# Formation energy and minimum direct gap across crystals of four elements

Here are 7 crystals of four elements. We calculated their formation energy and minimum direct gap with PBEsol, using GPAW 26.7.0. Don't count the mean atomic mass as a result. It comes from the formula alone.

```
crystal     structure  formation energy (eV/atom)  mean atomic mass (u)  minimum direct gap (eV)
Rb2CdPbF6      P4/mmm                     -2.4090                  60.5                      3.3
Cd4SiSnO8         I-4                     -1.5001                  51.7                      1.0
Zr2HfPb3O9       P3m1                     -2.5527                  75.1                      3.0
K2VAgSe4         Fddd                     -0.8192                  69.1                      1.0
CsNaPb2Br6     P4/mmm                     -1.2462                 105.0                      1.4
ScNbGe2O8         I-4                     -2.4061                  34.3                      3.0
Na6AsPSe8         P-4                     -0.7113                  54.7                      0.6
```

Which crystal has the largest minimum direct gap? That's Rb2CdPbF6, at 3.3 eV. The smallest belongs to Na6AsPSe8, at 0.6 eV. Now compare the minimum direct gap with the formation energy. A larger minimum direct gap mostly comes with a lower formation energy.

The trend isn't perfect. Compare Rb2CdPbF6 with Zr2HfPb3O9. Minimum direct gap: 3.3 eV and 3.0 eV. Formation energy: -2.4090 eV/atom and -2.5527 eV/atom. So Rb2CdPbF6 has the larger minimum direct gap, but its formation energy is higher. Now group them. Crystals that contain lead: 3 of them, mean minimum direct gap 2.6 eV. All the others: mean minimum direct gap 1.4 eV.